# Crystals that contain zinc: minimum direct gap and mean nearest-neighbour distance

This table holds calculated minimum direct gap and mean nearest-neighbour distance for 13 crystals that contain zinc. The method is PBE+D3(BJ), and the program is CP2K 2026.2.

| crystal | structure | minimum direct gap (eV) | mean nearest-neighbour distance (Å) |
|---|---|---|---|
| SrCa3Zn2P4 | Amm2 | 0.3 | 2.47 |
| SrZn2As2 | P-3m1 | 0.3 | 2.65 |
| ZnTe | P6_422 | 0.5 | 2.68 |
| ZnPbTe2 | P-6m2 | 0.7 | 2.80 |
| ZnCdTe2 | I-42d | 1.0 | 2.70 |
| Zn4Te3S | P-43m | 1.1 | 2.49 |
| Mg2Zn3O5 | I-4m2 | 1.3 | 1.99 |
| MgZn4Se4S | Imm2 | 1.5 | 2.44 |
| Zn2CdS3 | I-4m2 | 1.6 | 2.37 |
| MgZn2CdS4 | Cm | 1.9 | 2.38 |
| Mg3ZnO4 | P-43m | 2.6 | 1.99 |
| Li2ZnGeO4 | C2/m | 2.7 | 1.98 |
| ZnSiO3 | R-3 | 3.9 | 1.82 |

By and large, the crystals with the larger minimum direct gap are those with the smaller mean nearest-neighbour distance. Against this tendency, the minimum direct gap of ZnCdTe2 exceeds that of SrCa3Zn2P4 (1.0 eV against 0.3 eV), while its mean nearest-neighbour distance is larger: 2.70 Å against 2.47 Å. Mean nearest-neighbour distance ranges from 1.82 Å for ZnSiO3 to 2.80 Å for ZnPbTe2.